Gap between filled and empty levels and distance to the site's neighbours in a set of point defects in crystals that contain silicon

The table below lists the gap between filled and empty levels and distance to the site's neighbours of 8 point defects in crystals that contain silicon, calculated with r2SCAN+SOC in the unnamed code.

<table>
<tr><th>crystal</th><th>crystal structure</th><th>defect</th><th>gap between filled and empty levels (eV)</th><th>mean distance to neighbours (Å)</th></tr>
<tr><td>CaLi2SiO4</td><td>I-42m</td><td>Ge-doped, cell of 32 atoms</td><td>5.8</td><td>1.753</td></tr>
<tr><td>Ba3SiO5</td><td>I4/mcm</td><td>S-doped, cell of 36 atoms</td><td>3.9</td><td>2.103</td></tr>
<tr><td>SiC</td><td>R3m</td><td>Bi-doped, cell of 40 atoms</td><td>0.0</td><td>2.159</td></tr>
<tr><td>BeAg2SiS4</td><td>I-4</td><td>Ge-doped, cell of 40 atoms</td><td>2.4</td><td>2.229</td></tr>
<tr><td>In2Si2O7</td><td>C2/m</td><td>Sb-doped, cell of 55 atoms</td><td>2.5</td><td>2.280</td></tr>
<tr><td>SiO2</td><td>P3_221</td><td>Ge-doped, cell of 27 atoms</td><td>1.4</td><td>2.385</td></tr>
<tr><td>Zn2Si2As3P</td><td>C2</td><td>S-doped, cell of 32 atoms</td><td>0.0</td><td>2.406</td></tr>
<tr><td>WSi2</td><td>P6_222</td><td>16.7% S</td><td>0.0</td><td>2.660</td></tr>
</table>

In general, the gap between filled and empty levels is smaller where the distance to the site's neighbours is larger. A counterexample is provided by Sb-doped In2Si2O7 and Bi-doped SiC. The former has the larger distance to the site's neighbours, 2.280 Å as opposed to 2.159 Å, but the larger gap between filled and empty levels, 2.5 eV as opposed to 0.0 eV. Averaged over the 4 crystals that contain oxygen, the distance to the site's neighbours is 2.130 Å. The average for the other crystals is 2.364 Å. Among the entries, WSi2 with 16.7% S has the largest distance to the site's neighbours, at 2.660 Å, and Ge-doped CaLi2SiO4 has the smallest distance to the site's neighbours, at 1.753 Å.